## Minimum direct gap and effective electron mass of crystals of 5 elements

We report the minimum direct gap and effective electron mass of 6 crystals of 5 elements. The values were obtained from AM05 calculations in SIESTA 5.4.2. The crystal structures had been relaxed beforehand with a different method, r2SCAN. The calculations do not provide the mean atomic mass. It is obtained from the formula of each crystal.

| crystal | structure | minimum direct gap (eV) | mean atomic mass (u) | electron mass (mₑ) |
|---|---|---|---|---|
| ZrTiSnPb3O9 | Cm | 2.8 | 68 | 0.4 |
| ZnAl3GaCdO8 | R3m | 3.0 | 33 | 0.3 |
| LaLuTaNbO8 | P2 | 3.7 | 60 | 2.5 |
| ScAlGaInAs4 | Pm | 0.7 | 70 | 0.1 |
| ZnGaIn3CdO8 | R3m | 1.3 | 51 | 0.2 |
| Sc3ZnGaCdO8 | R3m | 2.7 | 36 | 0.3 |

Crystals with a larger effective electron mass tend to have a larger minimum direct gap as well. ZrTiSnPb3O9 and ZnAl3GaCdO8 run against this tendency. ZrTiSnPb3O9 has the larger effective electron mass of the two (0.4 mₑ against 0.3 mₑ), yet its minimum direct gap is smaller (2.8 eV against 3.0 eV). Of all crystals listed, LaLuTaNbO8 has the largest minimum direct gap (3.7 eV), while ScAlGaInAs4 has the smallest minimum direct gap (0.7 eV).